### A table of films with (001) faces that contain carbon with their mean nearest-neighbour distance and surface energy

For this exercise, the mean nearest-neighbour distance and surface energy of 10 films with (001) faces that contain carbon were calculated with PET-OMat-S, using UPET, and collected in the table below.

```
crystal       crystal structure    film  mean nearest-neighbour distance (Å)  surface energy (J/m²)
NbC(001)              rock salt   9.0 Å                                 2.17                    1.1
Mo2C(001)                  Pbcn   5.2 Å                                 2.04                    2.7
VC(001)               rock salt  14.4 Å                                 2.03                    1.0
Co2C(001)                  Pnnm   4.3 Å                                 1.84                    2.5
Ti2CN(001)                 Pmmn   6.0 Å                                 2.01                    3.6
TaC(001)              rock salt  17.9 Å                                 2.20                    1.2
SiC(001)              rock salt   8.1 Å                                 2.01                    1.2
Ti2VC3(001)                Immm   4.5 Å                                 2.08                    3.3
CaC2(001)                I4/mmm   6.3 Å                                 1.68                    0.6
Nb2VCN2(001)             I4/mmm  20.0 Å                                 2.11                    0.3
```

In this table, the surface energy and the mean nearest-neighbour distance showed no clear relation to each other. In this set, the surface energy ranged from 0.3 J/m² for Nb2VCN2(001) to 3.6 J/m² for Ti2CN(001).